### Work function, mean nearest-neighbour distance and density of states near the Fermi level across films with (001) faces

The table below lists the work function, mean nearest-neighbour distance and density of states near the Fermi level of 12 films with (001) faces, all calculated with LDA in SIESTA.

```
crystal          crystal structure                     film  work function (eV)  mean nearest-neighbour distance (Å)  DOS within 0.2 eV of the Fermi level (states/eV per atom)
Sr2CrO4(001)                I4/mmm                    6.3 Å                 2.3                                2.088                                                      0.387
Fe4Co(001)                  I4/mmm                   21.1 Å                 3.9                                2.381                                                      1.063
VNi2(001)                     Immm                    3.8 Å                 5.0                                2.444                                                      1.988
ScS(001)                 rock salt                    7.7 Å                 3.1                                2.474                                                      0.452
Ni3Sn4(001)                   C2/m                    5.1 Å                 4.5                                2.506                                                      0.701
Al2Ni(001)                    Immm                   16.0 Å                 4.1                                2.509                                                      0.454
Ti3Nb2Ge10(001)                  –  11 Å, Nb at the surface                 4.3                                2.607                                                      0.828
Pt2Mo(001)                    Immm                    4.1 Å                 5.7                                2.707                                                      1.926
HfTiZn(001)                      –  11 Å, Hf at the surface                 3.8                                2.721                                                      0.944
ZrTiZn(001)                      –  11 Å, Zr at the surface                 3.5                                2.727                                                      0.872
YSc2(001)                        –   8 Å, Sc at the surface                 2.4                                3.211                                                      2.385
Y(001)                           –    8 Å, Y at the surface                 2.3                                3.372                                                      2.065
```

Comparing the mean nearest-neighbour distance with the work function across the table, there is no clear pattern. For the 3 crystals that contain nickel, the mean work function is 4.5 eV. For all the others it is 3.5 eV.